# Volume per atom, formation energy, density and density of states near the Fermi level of crystals that contain germanium

The volume per atom, formation energy, density and density of states near the Fermi level below are computed values. We got them with PBEsol in VASP, for 14 crystals that contain germanium.

```
crystal	structure	volume per atom (Å³)	formation energy (eV/atom)	density (g/cm³)	DOS within 0.2 eV of the Fermi level (states/eV per atom)
Co3W3SiGe2	P-62m	12.884	-0.122	12.912	1.1
PdPtSiGe	P2_1/m	15.402	-0.599	10.841	0.3
CoPtSiGe	Pmc2_1	13.670	-0.556	10.773	0.2
CoPd2PtGe4	Pm	15.065	-0.453	10.435	0.3
CoPdGe	P6_3/mmc	13.162	-0.137	10.008	0.8
HfNbGe2	P4/mmm	18.389	-0.386	9.406	0.6
TaVSiGe	Pmm2	14.864	-0.274	9.290	0.5
La2PtGeO6	R-3	12.575	-2.225	8.471	0.4
Ti3PtGe4	Pm	15.852	-0.528	8.239	0.5
ZrCoGe2	P4/nmm	15.631	-0.630	7.846	0.5
V2GeSn	Pmmm	15.693	0.075	7.757	0.8
Ni2SiGe	P2_1	11.926	-0.351	7.592	0.4
CaCoNiGe2	I-4m2	15.893	-0.539	6.331	0.7
Ge5C3	P3m1	14.719	0.479	5.629	0.3
```

In this set of crystals, the volume per atom and the density of states near the Fermi level don't show a clear connection. For the volume per atom, the two ends are HfNbGe2 at 18.389 Å³ and Ni2SiGe at 11.926 Å³.

One thing to keep in mind. These calculations do not tell us whether every one of these crystals can be made. Some exist only on paper.